Here are 10 point defects in crystals that contain rubidium. The columns show gap between filled and empty levels and change in volume per atom. These are calculated values. The method is r2SCAN, and the program is VASP.

```
crystal     crystal structure                      defect  gap between filled and empty levels (eV)  change in volume (%)
RbKH2                  P4/mmm  Na-doped, cell of 32 atoms                                     3.005                 -2.04
Rb3Cr2Cl9            P6_3/mmc  Re-doped, cell of 28 atoms                                     0.458                  0.31
Rb2TeSe4                 C2/m                    16.7% Nb                                     0.405                  2.31
RbNaH2                 P4/mmm  Sr-doped, cell of 32 atoms                                     0.000                 -3.03
Rb3KZnP2                  R3m                    12.5% Se                                     0.000                  2.75
RbLuO2                   R-3m                    14.3% Hf                                     0.000                 -1.06
RbPb2PBr2               P-6m2   S-doped, cell of 24 atoms                                     0.000                  0.37
RbSn2AsBr2              P-6m2  Cl-doped, cell of 24 atoms                                     0.194                 -1.05
RbScCdN2                P-4m2                      25% Ti                                     0.000                  0.50
Rb2SiF6                 Fm-3m  Cl-doped, cell of 36 atoms                                     6.973                  3.38
```

The change in volume per atom and the gap between filled and empty levels show no clear relation in this table.